Band gap, maximum zone-centre phonon frequency without LO shift, mean nearest-neighbour distance and minimum optical phonon frequency in crystals of space group C222_1

For this comparison I took 13 crystals of space group C222_1 and calculated their band gap, maximum zone-centre phonon frequency without LO shift, mean nearest-neighbour distance and minimum optical phonon frequency with PBEsol, using the unnamed plane-wave code.

```
crystal	band gap (eV)	max. phonon at Γ, no LO shift (cm⁻¹)	mean nearest-neighbour distance (Å)	min. optical phonon at Γ (cm⁻¹)
NaLiIn2Se4	1.464	316	2.60	15
SiGeO4	4.333	1089	1.65	59
AlGa2Sb2As	0.363	343	2.53	54
GeO2	3.424	1031	1.74	-65
GeSe2	1.020	286	2.38	-37
SnO2	2.171	911	1.94	-67
SiS2	2.495	552	2.14	-46
AlGa2AsN2	0.897	623	2.03	111
Se2C	0.764	656	1.99	-56
SnSe2	0.732	244	2.55	-28
NaLiAl2Se4	2.519	403	2.45	22
SiO2	5.593	1234	1.61	41
NaLiGa2Se4	1.892	302	2.46	20
```

Crystals with a larger band gap mostly turn out to have a higher maximum zone-centre phonon frequency without LO shift as well. The tendency does not hold for NaLiGa2Se4 compared with Se2C. Although the band gap of NaLiGa2Se4 is larger (1.892 eV against 0.764 eV), its maximum zone-centre phonon frequency without LO shift, 302 cm⁻¹, is lower than the 656 cm⁻¹ of Se2C. If I separate the 3 crystals that contain silicon from the others, their mean band gap comes to 4.140 eV, compared with 1.525 eV. The band gaps range from 0.363 eV for AlGa2Sb2As up to 5.593 eV for SiO2. The band gap decreases step by step as one element moves down its group: SiO2 5.593 eV, GeO2 3.424 eV, SnO2 2.171 eV. I list imaginary frequencies as negative numbers in the table. Wherever one appears, the structure is not stable as it stands.